**Volume per atom and density of crystals that contain zinc**

We calculated the volume per atom and density of 16 crystals that contain zinc with MACE-MPA-0, running the calculations in MACE. The table gathers the results. One column needs no calculation at all: the mean atomic mass comes straight from the formula. It is worth remembering that not all of these crystals may be possible to make. Calculations like these cannot tell us that, and some exist only on paper.

```
crystal       structure  volume per atom (Å³)  density (g/cm³)  mean atomic mass (u)
ZnMoN2         P6_3/mmc                 10.24             7.68                    47
Zn3BN3           P4/mmm                 10.92             5.41                    36
ZnCoO2             P3m1                 12.37             5.24                    39
Sc3Zn2InO8         R-3m                 12.49             4.83                    36
Zn4SiSnO8           I-4                 12.89             4.94                    38
MgV2ZnF10            C2                 13.11             3.45                    27
Mg2Zn2CdO5          R3m                 13.17             4.69                    37
ZnGaIn3CdO8         R3m                 13.23             6.46                    51
Mg2ZnCu3           R-3m                 14.99             5.62                    51
BaCaZnN2           Cmcm                 20.00             4.50                    54
ZnCd5Se6           C2/m                 24.01             6.35                    92
Zn5Te2SeS2        I-4m2                 24.58             4.90                    73
Y2ZnSe4          spinel                 27.67             4.79                    80
ZnCdTeSe     I2_12_12_1                 29.75             5.36                    96
MgZn2CdTe4         Pmm2                 32.69             4.94                    97
ZnPb3Se2S2           Cm                 32.96             5.72                   114
```

As a rough rule, crystals with a larger volume per atom also tend to have a higher mean atomic mass. The trend breaks for MgV2ZnF10 and ZnMoN2: MgV2ZnF10 has a larger volume per atom (13.11 Å³, against 10.24 Å³ for ZnMoN2), but the mean atomic mass of MgV2ZnF10 is lower, at 27 u against 47 u.

A mean volume per atom of 27.79 Å³ for the 5 crystals that contain selenium stands against 15.10 Å³ for all the others. The largest volume per atom belongs to ZnPb3Se2S2 (32.96 Å³), the smallest to ZnMoN2 (10.24 Å³).